Crystals of space group R3m that contain tellurium: lattice parameter a and band gap

For 10 crystals of space group R3m that contain tellurium, the lattice parameter a and band gap were calculated with rVV10 using VASP. The results are collected in the following table.

```
crystal	a (Å)	band gap (eV)
GeBi2Te2Se2	4.301	0.232
GeSnTeSe	4.293	0.482
Sc2GeTe2Se2	3.997	0.000
TiCdSnTe4	4.202	0.000
GeBiSbTe4	4.400	0.000
CdSnTeSe	4.363	0.000
MoTe2	3.610	0.703
Bi2Te3	4.468	0.168
SnPbTeSe	4.501	0.234
Ga2GeTe4	4.153	0.000
```

Comparing the band gap with the lattice parameter a across the table reveals no clear pattern. Averaged over the 3 crystals that contain bismuth, the lattice parameter a is 4.390 Å. For the others the average is 4.160 Å.